Calculated work function, density of states near the Fermi level and mean nearest-neighbour distance for films with (010) faces

Here I have collected work function, density of states near the Fermi level and mean nearest-neighbour distance for 12 films with (010) faces. All values were calculated with PBE, using GPAW.

```
crystal          crystal structure                     film  work function (eV)  DOS within 0.2 eV of the Fermi level (states/eV per atom)  mean nearest-neighbour distance (Å)
CoNiGe2(010)                Pmc2_1                   17.8 Å               4.411                                                       0.39                               2.3350
CuSe2(010)                    Pnnm                   18.7 Å               5.068                                                       0.53                               2.4341
YGe(010)                      Cmcm                    5.4 Å               2.664                                                       1.00                               2.8878
Ga(010)                          –  12 Å, Ga at the surface               4.358                                                       0.57                               2.6484
TiNbGe2(010)                  Cmmm                    9.5 Å               3.748                                                       0.70                               2.6333
Co2CuAuSi4(010)                  –  12 Å, Au at the surface               4.257                                                       0.52                               2.3295
ZnCuS2(010)                 Pmc2_1                   13.0 Å               5.666                                                       0.73                               2.2753
MoGe2(010)                    Pnma                    7.0 Å               4.503                                                       0.47                               2.5749
Al3CoCuRu(010)                Amm2                    4.1 Å               4.668                                                       0.83                               2.5129
TiWO4(010)                    Cmmm                   13.9 Å               4.780                                                       0.68                               1.9593
VGeO4(010)                    Cmmm                   12.9 Å               5.479                                                       0.34                               1.8713
WMo3Si8(010)                  Immm                    7.9 Å               4.435                                                       0.49                               2.5413
```

Crystals with a larger work function tend to have a smaller mean nearest-neighbour distance, though not in every case. For MoGe2(010) and Co2CuAuSi4(010) the order is different: MoGe2(010) has the larger work function (4.503 eV versus 4.257 eV), while its mean nearest-neighbour distance (2.5749 Å) is larger than that of Co2CuAuSi4(010) (2.3295 Å). The largest mean nearest-neighbour distance in the table belongs to YGe(010) (2.8878 Å), the smallest to VGeO4(010) (1.8713 Å).